# Longitudinal speed of sound and elastic constant C11 of crystals that contain cadmium

The longitudinal speed of sound and elastic constant C11 tabulated here were calculated for 11 crystals that contain cadmium. The calculations used SevenNet-0+D3(BJ) and were run in SevenNet.

| crystal | structure | longitudinal speed of sound (km/s) | C11 (GPa) |
|---|---|---|---|
| CdAl2O4 | spinel | 7.1 | 217.20 |
| Sc2CdO4 | spinel | 6.6 | 186.28 |
| MgCdGeSnO6 | R3 | 6.1 | 279.99 |
| CdTiO3 | R3c | 5.8 | 263.22 |
| AlInCdO4 | R3m | 5.7 | 198.00 |
| In2CdO4 | spinel | 5.2 | 168.41 |
| Be4CdSe5 | I-4m2 | 4.6 | 113.20 |
| CdCS3 | R-3c | 4.4 | 87.24 |
| CdS | wurtzite | 4.0 | 77.74 |
| CdHg4S5 | I-4m2 | 3.1 | 70.39 |
| CdHg4Te5 | I-4m2 | 2.6 | 52.04 |

The highest elastic constant C11 in the table belongs to MgCdGeSnO6 (279.99 GPa). The lowest elastic constant C11 belongs to CdHg4Te5 (52.04 GPa). Taken as a whole, the table suggests that a higher elastic constant C11 usually accompanies a higher longitudinal speed of sound. An exception is CdAl2O4 compared with MgCdGeSnO6: although the longitudinal speed of sound of CdAl2O4 is higher (7.1 km/s against 6.1 km/s), its elastic constant C11 is lower (217.20 GPa against 279.99 GPa).